### Calculated lattice parameter a and band gap for crystals of space group Pmm2

Below are 8 crystals of space group Pmm2. For each, the lattice parameter a and band gap were calculated with PBE+D3(BJ), using GPAW 26.7.0.

```
crystal,a (Å),band gap (eV)
HfTiN2Cl2,3.38,0.981
AlInAsP,4.07,0.806
ZrHfTeO3,3.27,0.783
Zr3TiSe8,3.68,0.214
ReMo3Se8,3.25,0.000
HfVW2S8,3.22,0.000
ReWMo2Se8,3.25,0.000
V2WMoS8,3.15,0.000
```

A trend is visible. Crystals with a larger lattice parameter a mostly show a larger band gap. Not every pair follows this. AlInAsP has a lattice parameter a of 4.07 Å, and HfTiN2Cl2 one of 3.38 Å. The band gap of AlInAsP is smaller, however, at 0.806 eV compared with 0.981 eV. Take ZrHfTeO3, with a lattice parameter a of 3.27 Å, and ReMo3Se8, with 3.25 Å. The two are close. The band gap, at 0.783 eV and 0.000 eV, is not.